This brief records the elastic constant C12, Debye temperature and volume per atom calculated for 10 crystals that contain germanium. All values came from SevenNet-l3i5 calculations run in SevenNet.

| crystal | structure | C12 (GPa) | elastic Debye temperature (K) | volume per atom (Å³) |
|---|---|---|---|---|
| Al2Ni9Ge | P-3m1 | 148 | 457.9 | 11.29 |
| HfGeO4 | I-4m2 | 87 | 407.4 | 12.65 |
| Sc2NiGeN4 | P-6m2 | 137 | 332.8 | 12.04 |
| TaNb3Ge4Sb2As2 | I4mm | 85 | 342.7 | 18.43 |
| VAl2Ge | P4/mmm | 93 | 289.9 | 15.00 |
| Rh3Ge2Se2 | R-3m | 55 | 243.2 | 17.00 |
| Si11Ge | P3m1 | 59 | 517.6 | 20.69 |
| GeSnO3 | cubic perovskite | 112 | 464.8 | 13.13 |
| HgGeO3 | R32 | 172 | 245.7 | 12.25 |
| Mn3Fe3Ge2 | R-3m | 133 | 425.2 | 11.85 |

The volume per atom and the Debye temperature showed no evident connection across these crystals. The highest Debye temperature in the table belonged to Si11Ge (517.6 K), the lowest to Rh3Ge2Se2 (243.2 K).